Using VASP at the rev-vdW-DF2 level, we obtain the work function and density of states near the Fermi level of 13 films with (110) faces, listed in the table. The structures come from a prior relaxation with PBEsol.

| crystal | crystal structure | film | work function (eV) | DOS within 0.2 eV of the Fermi level (states/eV per atom) |
|---|---|---|---|---|
| YSb(110) | rock salt | 10.8 Å | 4.23 | 0.340 |
| Ni2SiGe(110) | Pmc2_1 | 8.7 Å | 4.83 | 0.372 |
| SiSn3(110) | I-42d | 11.2 Å | 4.37 | 0.385 |
| YAuPb(110) | half-Heusler | 11.9 Å | 4.14 | 0.479 |
| Co2Ir7Ru5Si14(110) | – | 15 Å, Co at the surface | 5.08 | 0.503 |
| Ni2Ir7Ru5Si14(110) | – | 15 Å, Ni at the surface | 5.08 | 0.518 |
| CoSi2(110) | fluorite | 7.5 Å | 5.16 | 0.633 |
| Al4Ni3(110) | C2/m | 3.6 Å | 4.48 | 0.634 |
| HfCo(110) | CsCl type | 13.2 Å | 4.20 | 0.838 |
| Fe3Sn(110) | Fm-3m | 8.4 Å | 4.74 | 0.948 |
| RaMo2(110) | – | 11 Å, Mo at the surface | 3.96 | 1.004 |
| Ra(110) | – | 11 Å, Ra at the surface | 2.53 | 1.014 |
| Rh(110) | – | 8 Å, Rh at the surface | 4.81 | 1.648 |

The work function spans from 2.53 eV for Ra(110) to 5.16 eV for CoSi2(110). The work function does not follow the density of states near the Fermi level in any clear way across these crystals. For the 5 crystals that contain silicon, the mean work function is 4.90 eV, compared with 4.14 eV for the rest.